The table below lists the shear modulus, mean nearest-neighbour distance, bulk modulus and Poisson's ratio of 8 crystals of three elements, all calculated with r2SCAN+rVV10 in the unnamed code.

| crystal | structure | shear modulus (GPa) | mean nearest-neighbour distance (Å) | bulk modulus (GPa) | Poisson's ratio |
|---|---|---|---|---|---|
| Cd2TeSe | P3m1 | 13.37 | 2.69 | 47 | 0.37 |
| CsAuO | I4/mmm | 11.19 | 2.35 | 30 | 0.33 |
| InCuSe2 | I-42d | 22.86 | 2.46 | 65 | 0.34 |
| MnSnSe4 | C2/m | 17.83 | 2.55 | 34 | 0.28 |
| GePb3Se4 | C2/m | 12.18 | 2.65 | 24 | 0.29 |
| Sc3InN4 | Pmmm | 144.88 | 2.25 | 210 | 0.22 |
| CrCu2S4 | P-42m | 18.50 | 2.16 | 33 | 0.26 |
| MgBe3O4 | I-42m | 106.53 | 1.69 | 195 | 0.27 |

At one end of the range sits Cd2TeSe, whose mean nearest-neighbour distance is 2.69 Å, and at the other end sits MgBe3O4, with 1.69 Å. The Poisson's ratio and the mean nearest-neighbour distance broadly rise together: a higher Poisson's ratio usually comes with a larger mean nearest-neighbour distance. CsAuO and MnSnSe4 run against this tendency. Although the Poisson's ratio of CsAuO is higher, 0.33 as against 0.28, its mean nearest-neighbour distance (2.35 Å) is smaller than that of MnSnSe4 (2.55 Å). InCuSe2 and GePb3Se4 also go against the tendency: InCuSe2 has the higher Poisson's ratio (0.34 against 0.29), yet its mean nearest-neighbour distance is smaller than that of GePb3Se4 (2.46 Å against 2.65 Å).